We calculate the electron affinity, ionisation energy and band gap of 6 films that contain selenium with PBEsol, running PySCF, and collect the results in this table. We take the crystal structures from relaxations carried out with r2SCAN.

| crystal | crystal structure | film | electron affinity (eV) | ionisation energy (eV) | band gap (eV) |
|---|---|---|---|---|---|
| In2AgAsSe2(100) | I-4m2 | 4.3 Å | 4.36 | 4.6 | 0.28 |
| SnSe(001) | rock salt | 12.0 Å | 3.62 | 4.2 | 0.61 |
| SnPb4Se3S2(11-20) | R-3m | 8.5 Å | 3.53 | 4.4 | 0.88 |
| Cd2SeS(10-10) | P6_3mc | 11.0 Å | 4.72 | 5.6 | 0.89 |
| Cd3Se2S(010) | Cmc2_1 | 11.0 Å | 4.50 | 5.7 | 1.23 |
| InAgSe2(11-20) | R-3m | 3.9 Å | 3.54 | 5.9 | 2.40 |

At 2.40 eV, the band gap of InAgSe2(11-20) is the largest in the table. In2AgAsSe2(100) sits at the other end with 0.28 eV. The ionisation energy and the band gap tend to rise together: a higher ionisation energy usually comes with a larger band gap. The tendency does not hold for In2AgAsSe2(100) and SnSe(001). Although In2AgAsSe2(100) has a higher ionisation energy (4.6 eV, against 4.2 eV for SnSe(001)), its band gap of 0.28 eV is smaller than the 0.61 eV of SnSe(001).